This table holds 10 zinc vacancies. Each row gives the maximum shift of a host atom and outward shift of the neighbours, calculated with PBEsol in GPAW 26.7.0.

| crystal | crystal structure | defect | max. shift of a host atom (Å) | mean outward shift of neighbours (Å) |
|---|---|---|---|---|
| K3ZnH5 | I4/mcm | Zn vacancy, cell of 35 atoms | 0.9 | -0.643 |
| YZn3P3 | P6_3/mmc | Zn vacancy (4-fold site), cell of 41 atoms | 0.6 | -0.011 |
| Zn2Hg2SeS3 | P3m1 | Zn vacancy (site 2 of 2), cell of 31 atoms | 0.3 | -0.061 |
| ZnHgSe2 | R3m | Zn vacancy, cell of 27 atoms | 0.3 | -0.094 |
| Zn6SeS5 | P3m1 | Zn vacancy (site 2 of 6), cell of 35 atoms | 0.2 | -0.195 |
| Zn6Te3SeS2 | P3m1 | Zn vacancy (site 3 of 6), cell of 35 atoms | 0.2 | -0.064 |
| ZnTe | I-4m2 | Zn vacancy, +1.6% biaxial strain in the (001) plane, cell of 31 atoms | 0.2 | -0.176 |
| ZnSe | zinc blende | Zn vacancy, cell of 31 atoms | 0.2 | -0.159 |
| Zn3Se2S | P3m1 | Zn vacancy (next to 1 S and 3 Se), cell of 23 atoms | 0.1 | -0.122 |
| TiZn | CsCl type | Zn vacancy, cell of 31 atoms | 0.1 | -0.132 |

The maximum shift of a host atom neither rises nor falls in any clear way with the outward shift of the neighbours here.